Isotopically pure lattice thermal conductivity at 300 K, maximum zone-centre phonon frequency without LO shift and minimum direct gap of crystals that contain oxygen

For 7 crystals that contain oxygen, the table gives isotopically pure lattice thermal conductivity at 300 K, maximum zone-centre phonon frequency without LO shift and minimum direct gap as calculated with r2SCAN in the unnamed code.

```
crystal     structure  lattice thermal conductivity at 300 K, single isotopes (W/(m K))  max. phonon at Γ, no LO shift (cm⁻¹)  minimum direct gap (eV)
Sr6SnO8         Fm-3m                                                                 6                                   505                    3.022
La2O3            R-3c                                                                 5                                   514                    4.488
Ca2SnO4          Pbam                                                                11                                   624                    3.528
GaInCdO4         Imma                                                                12                                   650                    1.714
Mg3ZnSn2O8       R-3m                                                                20                                   721                    1.933
ZrHf3O8          P2/m                                                                18                                   796                    4.335
BaMoO4         I4_1/a                                                                 3                                   908                    4.507
```

A tendency is clear: where the minimum direct gap is larger, the isotopically pure lattice thermal conductivity at 300 K is mostly lower. Against the trend, the isotopically pure lattice thermal conductivity at 300 K of ZrHf3O8 (18 W/(m K)) is higher than that of Sr6SnO8 (6 W/(m K)), even though the minimum direct gap of ZrHf3O8 is larger, 4.335 eV against 3.022 eV. At the top of the range, BaMoO4 reaches a minimum direct gap of 4.507 eV. At the bottom stands GaInCdO4 with 1.714 eV.